The following table gives calculated formation energy and lattice parameter a for 8 crystals of space group Fd-3m that contain sulfur. The calculations used PBEsol and were carried out in Quantum ESPRESSO.

| crystal | formation energy (eV/atom) | a (Å) |
|---|---|---|
| RbOs2S6 | -0.1380 | 11.9043 |
| SnS2 | -0.4410 | 10.3662 |
| Fe3S4 | -0.5010 | 9.2617 |
| Pb2SeS | -0.5498 | 11.9947 |
| MnS2 | -0.6187 | 9.3603 |
| CsAlS2 | -1.0785 | 10.1134 |
| TiS2 | -1.3576 | 9.6162 |
| CaMgS2 | -1.8400 | 10.8157 |

The lattice parameter a and the formation energy of these crystals do not follow each other in any clear way. The largest lattice parameter a in the table belongs to Pb2SeS, and the smallest lattice parameter a belongs to Fe3S4.